### Table of maximum gap near the Fermi level and maximum atomic spin moment for point defects in crystals that contain nitrogen

Listed are 10 point defects in crystals that contain nitrogen and their maximum gap near the Fermi level and maximum atomic spin moment. The calculations used PBEsol+D3(BJ) and were carried out in SIESTA. Relaxation of the structures was done earlier, using PBEsol.

| crystal | crystal structure | defect | max. gap near the Fermi level (eV) | max. spin moment of an atom (μB) |
|---|---|---|---|---|
| Si2GeN4 | Pm | Ge vacancy (site 2 of 2), cell of 27 atoms | 3.12 | 0.9 |
| Mg2SiGeN4 | P2_1 | Mg vacancy (site 1 of 2), cell of 31 atoms | 2.77 | 0.4 |
| GaAlN2 | Pmn2_1 | C-doped, cell of 32 atoms | 2.52 | 0.4 |
| Si3N4 | P6_3/m | N vacancy (site 1 of 2), cell of 41 atoms | 2.29 | 0.2 |
| LiMgN | Pnma | Mg vacancy, cell of 23 atoms | 2.16 | 0.4 |
| Si3Ge3N8 | R3 | C-doped, cell of 28 atoms | 1.98 | 0.7 |
| Al3GaIn2N6 | Cm | C-doped, cell of 36 atoms | 1.38 | 0.4 |
| Si5GeN8 | I-4 | N vacancy (next to 1 Ge and 2 Si), cell of 27 atoms | 1.21 | 0.3 |
| GaN | zinc blende | N interstitial, cell of 33 atoms | 1.15 | 0.4 |
| Mg2GeSnN4 | Pc | 25% Cu | 0.89 | 0.5 |

Knowing the maximum atomic spin moment of a crystal here says little about its maximum gap near the Fermi level. Of the crystals listed, 5 contain silicon. Their mean maximum gap near the Fermi level is 2.27 eV, while the remaining crystals average 1.62 eV. Among these crystals, the Ge vacancy in Si2GeN4 has the largest maximum gap near the Fermi level (3.12 eV) and Mg2GeSnN4 with 25% Cu the smallest maximum gap near the Fermi level (0.89 eV).